We look at 13 films with (110) faces that contain oxygen. The table gives their ionisation energy, minimum direct gap and electron affinity. The values were calculated in GPAW 26.7.0 with HSE06@PBE. Before these calculations, the structures had been relaxed with PBE.

```
crystal        crystal structure                    film  ionisation energy (eV)  minimum direct gap (eV)  electron affinity (eV)
In2Si2O7(110)               C2/m                  10.5 Å                   8.653                     4.03                     4.8
CaSeO3(110)                 Pnma                   5.2 Å                   7.371                     6.12                     1.4
NaLaO2(110)                    –  8 Å, La at the surface                   4.427                     3.02                     1.4
LaOF(110)           half-Heusler                   6.1 Å                   5.638                     4.91                     0.8
ZrHfO4(110)               I4_1/a                   5.4 Å                   6.673                     4.77                     1.9
ZnO(110)             zinc blende                   6.5 Å                   7.526                     2.95                     4.6
MgCdO2(110)               P4/mmm                   9.2 Å                   5.441                     3.33                     3.6
Li2O(110)           antifluorite                  13.1 Å                   6.154                     4.86                     1.3
LiBO2(110)                 I-42d                   4.5 Å                   7.552                     7.00                     0.9
AgIO4(110)                 I-42m                  14.7 Å                   7.981                     2.31                     6.0
Na2HgO2(110)              I4/mmm                   7.4 Å                   6.146                     3.44                     2.7
SnSiO4(110)               C222_1                  15.8 Å                   9.634                     4.42                     5.4
Ta2O5(110)                  Cmmm                   3.7 Å                   8.016                     4.69                     3.3
```

The electron affinity ranges from 0.8 eV for LaOF(110) to 6.0 eV for AgIO4(110). Crystals with a larger minimum direct gap mostly have a smaller electron affinity. Not every pair follows the trend. Take SnSiO4(110) and NaLaO2(110), with a minimum direct gap of 4.42 eV and 3.02 eV. The electron affinity values are 5.4 eV and 1.4 eV. So the electron affinity of SnSiO4(110) is larger, against the trend. Compare In2Si2O7(110) and MgCdO2(110) as well. The minimum direct gap is 4.03 eV for In2Si2O7(110) and 3.33 eV for MgCdO2(110). The larger minimum direct gap thus belongs to In2Si2O7(110). Even so, the electron affinity of In2Si2O7(110) (4.8 eV) is larger than that of MgCdO2(110) (3.6 eV).